For 15 point defects in crystals that contain tellurium, the defect formation energy and gap between filled and empty levels were calculated with PBE using CP2K 2026.2, and the results are given below.

```
crystal      crystal structure                                                                        defect  defect formation energy (eV)  gap between filled and empty levels (eV)
WTeSe                        –                                           Te vacancy, sheet, cell of 35 atoms                         1.653                                     1.063
MgCd3HgTe5                Imm2                                    Te vacancy (site 3 of 5), cell of 29 atoms                         2.961                                     0.875
CsLaZnTe3                 Cmcm                                           Te-on-Zn antisite, cell of 36 atoms                         2.087                                     0.716
GaSb3Te4Se2                  –                             Te vacancy (site 1 of 4), sheet, cell of 19 atoms                         0.787                                     0.447
Zn5TeSeS3                  R3m                              Te-on-S antisite (site 2 of 3), cell of 30 atoms                         0.970                                     0.349
BiSb3Te3Se3                 P1                          Te vacancy (next to 1 Bi and 2 Sb), cell of 29 atoms                         1.203                                     0.214
ZnCd3Te2Se2               Cmm2                                           Te-on-Zn antisite, cell of 32 atoms                         2.741                                     0.138
Cd6TeSe2S3                P3m1                              Se-on-S antisite (site 2 of 3), cell of 36 atoms                         0.040                                     0.000
GeBi2Te4                     –                     Ge-on-Te antisite (next to 6 Bi), sheet, cell of 28 atoms                         1.978                                     0.000
CdHgTeS                   P3m1                                                  Hg vacancy, cell of 35 atoms                         1.659                                     0.000
BiSbTe2Se                    –                                           Sb vacancy, sheet, cell of 34 atoms                         2.500                                     0.000
Hg2TeS                   P-4m2  Te-on-Hg antisite, −0.5% biaxial strain in the (001) plane, cell of 32 atoms                         1.612                                     0.000
Hf3TeS5                      –                              S vacancy (site 4 of 5), sheet, cell of 26 atoms                         3.889                                     0.000
Pb2TeSe                   R-3m                   Te-on-Pb antisite (next to 3 Se and 3 Te), cell of 32 atoms                         2.001                                     0.000
ZnCdHgTe3                 Imm2                                                  Cd vacancy, cell of 29 atoms                         2.361                                     0.000
```

The S vacancy in Hf3TeS5 had the highest defect formation energy in the table (3.889 eV), and the Se-on-S antisite in Cd6TeSe2S3 had the lowest defect formation energy (0.040 eV). In these results, defect formation energy and gap between filled and empty levels did not appear to be related in any clear way. Although the Te vacancy in WTeSe and the Hg vacancy in CdHgTeS were nearly matched in defect formation energy (1.653 eV against 1.659 eV), the gap between filled and empty levels came out at 1.063 eV for the Te vacancy in WTeSe and 0.000 eV for the Hg vacancy in CdHgTeS.

Only neutral defects were considered, with energies for atoms exchanged with the pure elements.